Calculated density and mean nearest-neighbour distance: crystals that contain thallium

Calculations with PBE in GPAW 26.7.0 gave density and mean nearest-neighbour distance for 10 crystals that contain thallium. The table collects the results. No calculation enters the mean atomic mass. It is fixed by the composition.

| crystal | structure | density (g/cm³) | mean nearest-neighbour distance (Å) | mean atomic mass (u) |
|---|---|---|---|---|
| TlCuO | Cmme | 7.503 | 2.08 | 94.6 |
| MgTl2C2 | P-3m1 | 8.746 | 2.38 | 91.4 |
| TlCuSe2 | I-42d | 6.634 | 2.52 | 106.5 |
| InTlCo2Cu2 | P-6m2 | 10.347 | 2.55 | 94.0 |
| GaTlTeS | Pm | 5.593 | 2.57 | 108.4 |
| Cr2Tl | I4/mmm | 11.188 | 2.57 | 102.8 |
| CsTlF3 | cubic perovskite | 5.981 | 2.59 | 78.9 |
| Tl3AsSe4 | I-43m | 6.518 | 2.71 | 125.5 |
| Li3TlTe2Se | P4/mmm | 4.557 | 2.88 | 79.9 |
| CsTlCl3 | cubic perovskite | 4.232 | 3.02 | 88.7 |

Of the crystals in the table, Cr2Tl has the highest density, at 11.188 g/cm³. The lowest density belongs to CsTlCl3, at 4.232 g/cm³. Where the mean nearest-neighbour distance is larger, the density is usually lower. One exception is Cr2Tl. Its mean nearest-neighbour distance of 2.57 Å exceeds the 2.08 Å of TlCuO. Its density, 11.188 g/cm³, is nevertheless higher than the 7.503 g/cm³ of TlCuO. Tl3AsSe4 and GaTlTeS form another exception. Tl3AsSe4 has the larger mean nearest-neighbour distance of the two, at 2.71 Å against 2.57 Å. Its density, however, is higher than that of GaTlTeS, at 6.518 g/cm³ against 5.593 g/cm³. For InTlCo2Cu2 the mean nearest-neighbour distance is 2.55 Å, close to the 2.57 Å of GaTlTeS. The density of InTlCo2Cu2, 10.347 g/cm³, differs clearly from the 5.593 g/cm³ of GaTlTeS. Whether these crystals can all be made is not shown by such calculations. Some are purely hypothetical.